For 10 sheets that contain selenium I calculated the layer spacing and minimum direct gap with PBEsol+D3(BJ), using SIESTA, and the following table sets out the results.

```
crystal                               form  layer spacing (Å)  minimum direct gap (eV)
SnSeS                             2 layers               5.63                      0.8
SnSe2                             4 layers               5.75                      0.8
GaSe         turned 180°, Se over a hollow               7.73                      1.6
HgPbTeSe                          2 layers               8.13                      0.6
Ga2In2TeSe3                       2 layers               8.15                      1.0
In4TeSe2S                         2 layers               8.29                      1.2
BiSbSe3                           2 layers               9.30                      0.4
Bi2Se3                            2 layers               9.30                      0.6
Sb2As2Te5Se                       2 layers               9.57                      0.5
BiSbTe2Se                         3 layers               9.63                      0.3
```

- Where the minimum direct gap is larger, the layer spacing is mostly smaller.
- Compare In4TeSe2S and SnSeS. The minimum direct gap is 1.2 eV for In4TeSe2S and 0.8 eV for SnSeS, the layer spacing 8.29 Å and 5.63 Å. Here the crystal with the larger minimum direct gap has the larger layer spacing, contrary to the trend.
- Of the crystals in the table, GaSe has the largest minimum direct gap (1.6 eV) and BiSbTe2Se the smallest (0.3 eV).